## Calculated lattice parameter a and bulk modulus of crystals of the Cu3Au type

This entry collects the lattice parameter a and bulk modulus of 9 crystals of the Cu3Au type. The values are results of LDA calculations performed with Quantum ESPRESSO.

| crystal | a (Å) | bulk modulus (GPa) |
|---|---|---|
| SrLa3 | 5.208 | 25.69 |
| Mg3Sb | 4.414 | 47.42 |
| Mg3P | 4.157 | 55.82 |
| AgMo3 | 3.920 | 260.48 |
| ScPt3 | 3.918 | 247.42 |
| ScPd3 | 3.904 | 189.10 |
| NbIr3 | 3.860 | 364.66 |
| TiIr3 | 3.809 | 345.87 |
| NiMo3 | 3.801 | 279.02 |

As a rule, the lattice parameter a and the bulk modulus move in opposite directions in this table, although individual crystals may depart from this. The tendency does not hold for AgMo3 and ScPd3. With a lattice parameter a of 3.920 Å, AgMo3 lies above ScPd3 at 3.904 Å, yet the bulk modulus of AgMo3 is higher, with 260.48 GPa against 189.10 GPa. An additional case of this kind is given by NbIr3 and NiMo3, for which the larger lattice parameter a belongs to NbIr3 (3.860 Å, compared with 3.801 Å for NiMo3), whereas the bulk modulus of NbIr3 is higher (364.66 GPa, compared with 279.02 GPa).